**Calculated minimum direct gaps of crystals of space group P4/mmm**

In the table that follows, 12 crystals of space group P4/mmm are listed together with their minimum direct gaps, as calculated with AM05 in Quantum ESPRESSO. The geometries had been obtained in advance by relaxation with PBEsol. It should be borne in mind that the mean atomic mass is determined by the chemical formula alone and was not calculated.

```
crystal     minimum direct gap (eV)  mean atomic mass (u)
ZrHfPb2O6                     2.405                 78.01
Ba3Hf2SnO9                    2.957                 68.78
BaSrHf2O6                     3.946                 67.79
TiSnPb2O6                     1.863                 67.70
Sr2ZrHfO6                     3.698                 54.09
Ba2TiSnO6                     2.104                 53.72
Sr2HfTiO6                     2.135                 49.76
La2ScAlO6                     2.864                 44.58
Sr2TiSnO6                     2.410                 43.78
SrCaZr2O6                     3.571                 40.61
BaSr2Ti3O9                    2.100                 40.01
Al2GaInN4                     2.249                 36.82
```

The values of the mean atomic mass are scattered without apparent order when they are set against the minimum direct gap. When the 5 crystals that contain titanium are taken separately, their minimum direct gaps average 2.122 eV. The other crystals average 3.099 eV.